Table of electron affinity and ionisation energy: films with (010) faces that contain sulfur

I ran PBE calculations in Quantum ESPRESSO 7.5 for 6 films with (010) faces that contain sulfur and collected their electron affinity and ionisation energy in the table below. The geometries come from an earlier relaxation with PBEsol.

| crystal | crystal structure | film | electron affinity (eV) | ionisation energy (eV) |
|---|---|---|---|---|
| ZrHfS4(010) | P2_1/c | 12.5 Å | 5.441 | 6.44 |
| SnS(010) | Pnma | 8.1 Å | 3.980 | 5.10 |
| BaSn2PbS4(010) | – | 12 Å, Pb at the surface | 3.096 | 4.87 |
| Ge2TeS(010) | Cm | 17.9 Å | 4.033 | 4.62 |
| ZrS2(010) | P2_1/c | 12.7 Å | 3.362 | 4.13 |
| BaSnS2(010) | – | 12 Å, Ba at the surface | 1.915 | 3.71 |

On the whole, the ionisation energy is higher where the electron affinity is larger. Ge2TeS(010) and SnS(010) go against this. Ge2TeS(010) has the larger electron affinity of the two, 4.033 eV compared with 3.980 eV, but its ionisation energy, 4.62 eV, is lower than the 5.10 eV of SnS(010). The 3 crystals that contain tin have a mean electron affinity of 2.997 eV, the others one of 4.279 eV. Of all entries, ZrHfS4(010) comes out with the largest electron affinity (5.441 eV). The smallest electron affinity is that of BaSnS2(010), at 1.915 eV.